### Electron affinity and band gap of films with (010) faces that contain sulfur

Using VASP at the PBEsol level, we obtained the electron affinity and band gap of 16 films with (010) faces that contain sulfur, as listed below.

| crystal | crystal structure | film | electron affinity (eV) | band gap (eV) |
|---|---|---|---|---|
| Cu2GeS3(010) | Cc | 11.1 Å | 4.60 | 0.466 |
| GaInS3(010) | Cc | 10.0 Å | 5.06 | 0.564 |
| CuBiS2(010) | Pnma | 5.8 Å | 4.24 | 0.808 |
| HfSnS4(010) | Pc | 6.3 Å | 5.35 | 0.813 |
| NaBiS2(010) | Fdd2 | 5.8 Å | 3.98 | 0.988 |
| PbSnS2(010) | Amm2 | 8.1 Å | 4.20 | 1.016 |
| Ga4Se5S(010) | – | 12 Å, S at the surface | 4.18 | 1.276 |
| Ag2SO4(010) | Fddd | 5.7 Å | 4.88 | 1.425 |
| Cd5Se2S3(010) | Cm | 8.4 Å | 4.34 | 1.530 |
| BaSrSn2S4(010) | – | 12 Å, Sr at the surface | 2.39 | 1.674 |
| BaSnS2(010) | P2_1/c | 12.0 Å | 2.06 | 1.720 |
| HfSnS3(010) | Pnma | 3.7 Å | 4.26 | 2.010 |
| InBiS3(010) | P2_1/m | 3.9 Å | 3.80 | 2.113 |
| Li3AuS2(010) | Ibam | 5.6 Å | 1.96 | 2.355 |
| MgZn2CdS4(010) | Cm | 9.8 Å | 3.76 | 2.409 |
| Cs2HfS3(010) | P2_1/m | 3.9 Å | 2.18 | 2.431 |

With few exceptions, the band gap is smaller where the electron affinity is larger. One departure from this trend involves Ag2SO4(010) and CuBiS2(010): although the electron affinity of Ag2SO4(010) is larger (4.88 eV versus 4.24 eV), its band gap, 1.425 eV, is larger than that of CuBiS2(010), 0.808 eV. The band gap ranges from 0.466 eV for Cu2GeS3(010) to 2.431 eV for Cs2HfS3(010).